The table lists the mean nearest-neighbour distance, maximum atomic spin moment and formation energy of 13 crystals that contain iron, calculated with LDA in VASP 6.6.1.

| crystal | mean nearest-neighbour distance (Å) | max. spin moment of an atom (μB) | formation energy (eV/atom) |
|---|---|---|---|
| FeSiGeO6 (P2) | 1.67 | 2.951 | -1.947 |
| Fe7Co (Im-3m) | 2.39 | 2.144 | 0.015 |
| Cr3Fe2 (C2/m) | 2.36 | 1.445 | 0.055 |
| Fe2Ni4SiGe (P4/mmm) | 2.44 | 2.089 | -0.278 |
| FeSiGe (I4/mmm) | 2.36 | 0.000 | -0.356 |
| Fe2CoNi2Pd3 (Pmmm) | 2.50 | 2.853 | 0.001 |
| Fe2SiO4 (I-42m) | 1.73 | 3.475 | -1.821 |
| FeNiPt2 (P4/mmm) | 2.61 | 2.918 | -0.140 |
| Mn3FeCo12 (P4/mmm) | 2.39 | 1.950 | -0.012 |
| FeRu (Cmmm) | 2.50 | 2.274 | 0.348 |
| SrFeSO2 (P4/mmm) | 2.16 | 2.634 | -1.674 |
| FePd (CsCl type) | 2.57 | 2.878 | 0.186 |
| MnFe2NiB4 (Pm) | 1.93 | 1.232 | -0.472 |

Crystals with larger mean nearest-neighbour distances mostly have higher formation energies as well. FeNiPt2 and Cr3Fe2 go against this. FeNiPt2 has the larger mean nearest-neighbour distance (2.61 Å against 2.36 Å), yet its formation energy, -0.140 eV/atom, is lower than that of Cr3Fe2, 0.055 eV/atom.